The maximum zone-centre phonon frequency without LO shift, minimum optical phonon frequency and volume per atom of crystals of space group R-3m

The table below lists the maximum zone-centre phonon frequency without LO shift, minimum optical phonon frequency and volume per atom of 12 crystals of space group R-3m, all of which I calculated with PET-OMat-S in UPET.

```
crystal	max. phonon at Γ, no LO shift (cm⁻¹)	min. optical phonon at Γ (cm⁻¹)	volume per atom (Å³)
LaTaP2Cl2	373.66	-131.1	23.190
Y4MgScRu2	250.91	-61.1	22.809
Zn3In2	188.17	43.3	21.431
Fe2AsBr	286.84	-70.7	18.100
Nb2AgRu3	334.59	-85.2	16.137
In2FeCu4Mo	198.71	68.7	14.793
Mg2NCl	460.43	79.6	14.322
Ni4PdPt	241.81	-84.3	13.372
GaTlFe2Co4	259.46	94.3	12.771
Sc2Fe17C3	717.28	115.6	11.789
Zr6TiN7	521.17	78.1	11.783
Zr2Hf2NbN5	531.25	80.0	11.732
```

I found the largest volume per atom for LaTaP2Cl2, at 23.190 Å³, while the smallest belongs to Zr2Hf2NbN5, at 11.732 Å³. Crystals with a larger volume per atom mostly have a lower minimum optical phonon frequency, though this is a tendency and not a strict rule. An example that breaks the pattern is Y4MgScRu2 compared with Nb2AgRu3. Its volume per atom (22.809 Å³) is larger than that of Nb2AgRu3 (16.137 Å³), and still its minimum optical phonon frequency (-61.1 cm⁻¹) is higher than the -85.2 cm⁻¹ of Nb2AgRu3. If I only take the 3 crystals that contain nitrogen, the mean volume per atom is 12.612 Å³. The other crystals give a mean of 17.155 Å³.

I have listed imaginary phonon frequencies as negative numbers in the table. Wherever one appears, the structure is not stable in this form.